Crystals that contain silicon: Debye temperature, shear modulus, bulk modulus and longitudinal speed of sound

In SevenNet 0.13.0, with SevenNet-l3i5, the Debye temperature, shear modulus, bulk modulus and longitudinal speed of sound were calculated for 16 crystals that contain silicon, and the table reports the results.

| crystal | structure | elastic Debye temperature (K) | shear modulus (GPa) | bulk modulus (GPa) | longitudinal speed of sound (km/s) |
|---|---|---|---|---|---|
| SiCO4 | F-43m | 814.34 | 71.8 | 200 | 11.761 |
| TiSiO4 | Cmmm | 892.62 | 134.2 | 222 | 9.834 |
| TiSi2SnO8 | I-4m2 | 640.16 | 81.5 | 217 | 8.372 |
| NbCrSi3C5 | P3m1 | 608.43 | 71.2 | 178 | 8.027 |
| Mg2SiSnN4 | C2 | 601.39 | 74.0 | 141 | 7.579 |
| Si6SnC5 | P31m | 606.14 | 68.8 | 114 | 7.451 |
| Si2GeC | P-4m2 | 464.18 | 45.5 | 108 | 6.688 |
| Si3SnC2 | P321 | 473.65 | 51.7 | 115 | 6.603 |
| LiNi2Si | P6_3/mmc | 463.98 | 53.3 | 129 | 6.203 |
| Hf3SiGe2N8 | C2/m | 425.68 | 69.7 | 202 | 5.923 |
| CoPdSi | P6_3/mmc | 343.96 | 48.2 | 218 | 5.731 |
| Ni6Ru2Si3Ge | Pm | 349.85 | 46.5 | 185 | 5.486 |
| Ru2SiP | Pmc2_1 | 388.80 | 62.2 | 121 | 5.082 |
| SiGe2Sn3 | P3m1 | 196.78 | 16.5 | 55 | 3.890 |
| Sr3Si2Sb4 | C2/c | 182.39 | 14.0 | 30 | 3.283 |
| CsKSiF6 | F-43m | 158.19 | 4.9 | 15 | 2.645 |

The longitudinal speed of sound ranges from 2.645 km/s for CsKSiF6 to 11.761 km/s for SiCO4. Where the longitudinal speed of sound is higher, the Debye temperature is usually higher too. Compare CoPdSi and Ru2SiP. Although the longitudinal speed of sound of CoPdSi is higher (5.731 km/s against 5.082 km/s), its Debye temperature (343.96 K) is lower than the 388.80 K of Ru2SiP.